The degree of spin polarisation near the Fermi level, Drude plasma energy and maximum atomic spin moment of crystals that contain copper

The following table gives the calculated degree of spin polarisation near the Fermi level, Drude plasma energy and maximum atomic spin moment of 9 crystals that contain copper. The calculations were carried out with PBEsol in VASP.

```
crystal,structure,degree of spin polarisation (%),Drude plasma energy (eV),max. spin moment of an atom (μB)
CoCuPt2,R3m,50.1,6.48,1.83
CoNi2Cu,R3m,64.0,6.04,1.60
CoCu2Pt,P4mm,41.4,5.52,1.64
NiCu,WC type,17.0,5.46,0.14
TiAlNiCu,P4mm,8.1,5.01,0.22
FeCuPt2,P4/mmm,59.6,6.01,3.14
CoCu3,I4/mmm,74.3,5.42,1.33
CoNi2Cu,I-4m2,68.7,5.84,1.66
AlCoCuIr,F-43m,60.5,4.96,0.88
```

Of all entries, the Drude plasma energy of CoCuPt2 is the highest, with 6.48 eV. The Drude plasma energy of AlCoCuIr is the lowest, with 4.96 eV. A tendency is seen for the Drude plasma energy to increase with the maximum atomic spin moment: crystals with a larger maximum atomic spin moment mostly show a higher Drude plasma energy. An exception is provided by CoNi2Cu (I-4m2) and CoNi2Cu (R3m). The maximum atomic spin moment is larger for CoNi2Cu (I-4m2), at 1.66 μB compared with 1.60 μB, yet the Drude plasma energy of CoNi2Cu (I-4m2) is lower, at 5.84 eV compared with 6.04 eV. A mean Drude plasma energy of 6.00 eV is obtained for the 3 crystals that contain platinum, as compared with 5.46 eV for the others.